Ionisation energy and minimum direct gap of films that contain barium

Listed below are 18 films that contain barium together with their ionisation energy and minimum direct gap. All values were obtained from HSE06 calculations performed in VASP. Structural relaxation was carried out separately, with PBEsol, before the properties were computed.

```
crystal	crystal structure	film	ionisation energy (eV)	minimum direct gap (eV)
Ba2Sn(010)	Pnma	11.1 Å	2.5	0.48
BaLiBi(11-20)	P-6m2	12.1 Å	3.2	0.44
BaHfN2(11-20)	R3m	9.1 Å	3.4	1.26
BaCdAsF(100)	P4/nmm	6.6 Å	3.9	1.42
BaZnAsF(100)	P4/nmm	8.4 Å	4.0	1.78
Ba2PbSe3(001)	–	9 Å, Ba at the surface	4.1	1.84
Ba2PtH6(110)	Cmce	8.2 Å	4.4	3.02
BaTiSe3(11-20)	P3m1	9.0 Å	4.4	1.66
BaS(110)	rock salt	20.2 Å	4.4	2.59
BaSrTiO4(100)	I4mm	9.8 Å	4.7	3.49
Ba6Sr5Ca4S15(100)	–	11 Å, Ca at the surface	4.9	2.61
BaTe(110)	rock salt	4.9 Å	4.9	3.15
Ba6Sr5Pb4S15(100)	–	11 Å, Pb at the surface	5.1	1.63
BaTe3(100)	P-42_1m	7.9 Å	5.7	1.73
BaAl2Te4(100)	I422	4.2 Å	5.8	2.97
BaIF(100)	P4/nmm	11.5 Å	5.8	4.51
Ba2YNbO6(110)	–	9 Å, O at the surface	6.3	3.55
BaNiO3(11-20)	P6_3mc	8.4 Å	6.5	2.55
```

In general, a higher ionisation energy is accompanied by a larger minimum direct gap, with some exceptions. BaTe3(100) and Ba2PtH6(110) run against the tendency: with an ionisation energy of 5.7 eV against 4.4 eV, BaTe3(100) has the higher ionisation energy, whereas its minimum direct gap, 1.73 eV against 3.02 eV, is smaller. BaTe3(100) and BaIF(100) have nearly the same ionisation energy (5.7 eV and 5.8 eV) but clearly different values of the minimum direct gap (1.73 eV and 4.51 eV).